Computed volume per atom, band gap and density of crystals with the zinc-blende structure

This table gives the volume per atom, band gap and density of 14 crystals with the zinc-blende structure. Every value was computed with r2SCAN+SOC using the unnamed code.

\begin{tabular}{lrrr}
\hline
crystal & volume per atom (Å³) & band gap (eV) & density (g/cm³) \\
\hline
SiGe & 21.314 & 0.7 & 3.92 \\
InP & 25.735 & 1.0 & 4.70 \\
GaAs & 22.744 & 0.9 & 5.28 \\
GeSn & 28.759 & 0.0 & 5.52 \\
InAs & 28.486 & 0.0 & 5.53 \\
PbS & 35.859 & 0.8 & 5.54 \\
InSb & 35.228 & 0.0 & 5.58 \\
ZnTe & 28.585 & 1.5 & 5.61 \\
CdTe & 35.253 & 0.9 & 5.65 \\
GeC & 11.912 & 1.9 & 5.90 \\
InN & 15.608 & 0.0 & 6.85 \\
HgTe & 35.139 & 0.0 & 7.75 \\
HgSe & 29.236 & 0.0 & 7.94 \\
WN & 12.472 & 0.0 & 13.17 \\
\hline
\end{tabular}

PbS has the largest volume per atom in the table, at 35.859 Å³, and GeC the smallest, at 11.912 Å³. Here, band gap and volume per atom show no consistent connection. For ZnTe 28.585 Å³, CdTe 35.253 Å³, HgTe 35.139 Å³, where one element moves down its group, the volume per atom does not move consistently one way.